## Table of maximum zone-centre phonon frequency without LO shift and volume per atom, crystals of space group P6_3/mmc

Calculated maximum zone-centre phonon frequency without LO shift and volume per atom for 8 crystals of space group P6_3/mmc follow. Method: PBE+D3(BJ), program: CP2K 2026.2. The mass column is derived from the formula alone.

| crystal | mean atomic mass (u) | max. phonon at Γ, no LO shift (cm⁻¹) | volume per atom (Å³) |
|---|---|---|---|
| InS | 73.44 | 290.6 | 26.35 |
| InTe | 121.21 | 210.5 | 35.91 |
| SrSnSe3 | 88.65 | 201.2 | 28.11 |
| GaInO3 | 46.51 | 645.9 | 11.96 |
| InSe | 96.90 | 226.1 | 29.78 |
| AlInSe3 | 75.74 | 356.4 | 24.35 |
| SrSnTe3 | 117.83 | 175.9 | 33.68 |
| InCuO2 | 52.59 | 695.5 | 14.16 |

Maximum zone-centre phonon frequency without LO shift ranges from 175.9 cm⁻¹ for SrSnTe3 to 695.5 cm⁻¹ for InCuO2. The table shows maximum zone-centre phonon frequency without LO shift falling as volume per atom rises. Crystals with a larger volume per atom mostly have a lower maximum zone-centre phonon frequency without LO shift. The tendency does not hold for InTe and SrSnSe3. Despite a larger volume per atom (35.91 Å³ against 28.11 Å³), InTe has a higher maximum zone-centre phonon frequency without LO shift, 210.5 cm⁻¹ against 201.2 cm⁻¹. Maximum zone-centre phonon frequency without LO shift drops steadily along the series InS 290.6 cm⁻¹, InSe 226.1 cm⁻¹, InTe 210.5 cm⁻¹.